**Calculated distance to the site's neighbours and maximum gap near the Fermi level of point defects in crystals that contain tungsten**

Listed below are 11 point defects in crystals that contain tungsten with their distance to the site's neighbours and maximum gap near the Fermi level, as computed with r2SCAN in the unnamed plane-wave code.

```
crystal     crystal structure                             defect  mean distance to neighbours (Å)  max. gap near the Fermi level (eV)
WMoO6                    P4mm                            8.33% H                           1.7502                                0.70
WTeSe                       –  As-doped, sheet, cell of 36 atoms                           2.5177                                1.25
CaWO4                  I4_1/a                             10% Mg                           2.3520                                4.49
SrWO4                  I4_1/a          K-doped, cell of 24 atoms                           2.7021                                4.92
MgWO4                    P2/c          S-doped, cell of 24 atoms                           2.1670                                2.64
ZnWO4                    P2/c          S-doped, cell of 24 atoms                           2.2368                                2.76
WO3                    P6/mmm                           5.56% Si                           1.7754                                1.01
WMoTe4                      –  Cr-doped, sheet, cell of 36 atoms                           2.6446                                0.88
Nb2W2MoS10                  –  As-doped, sheet, cell of 30 atoms                           2.5805                                1.24
HfW2O8                  P-3m1         Mo-doped, cell of 33 atoms                           1.7653                                4.09
Ag2WSe4                     –  Ta-doped, sheet, cell of 28 atoms                           2.4292                                1.21
```

K-doped SrWO4 has the largest distance to the site's neighbours in the table, 2.7021 Å. The smallest value, 1.7502 Å, belongs to WMoO6 with 8.33% H. Among the crystals listed, the distance to the site's neighbours gives no clear indication of the maximum gap near the Fermi level. For the 7 crystals that contain oxygen, the distance to the site's neighbours averages 2.1070 Å. The remaining crystals average 2.5430 Å.